**A table of volume per atom and minimum direct gap for crystals that contain oxygen**

The following table gives 8 crystals that contain oxygen together with their volume per atom and minimum direct gap, as obtained from revPBE+D3(BJ) calculations run in SIESTA.

| crystal | structure | volume per atom (Å³) | minimum direct gap (eV) |
|---|---|---|---|
| RbClO3 | R3m | 17.912 | 4.764 |
| MgZnO2 | P-6m2 | 11.372 | 2.249 |
| Sn3PbO4 | Pmm2 | 18.305 | 1.665 |
| Mg2ZnO3 | P-3m1 | 9.529 | 3.361 |
| MgSnO2 | P2_1/m | 15.685 | 2.241 |
| Cs2O | R-3m | 33.926 | 1.674 |
| Li2PNO2 | Cmc2_1 | 9.410 | 6.098 |
| Ga2O3 | C2/m | 10.883 | 2.075 |

The minimum direct gap runs against the volume per atom here. In most pairs of crystals, the one with the larger volume per atom has the smaller minimum direct gap. RbClO3 and Ga2O3 are an example that does not fit. Although the volume per atom of RbClO3 is larger (17.912 Å³, versus 10.883 Å³ for Ga2O3), its minimum direct gap is larger (4.764 eV, versus 2.075 eV). A similar volume per atom does not guarantee a similar minimum direct gap. Mg2ZnO3 has 9.529 Å³ and Li2PNO2 has 9.410 Å³, yet their minimum direct gap values are 3.361 eV and 6.098 eV.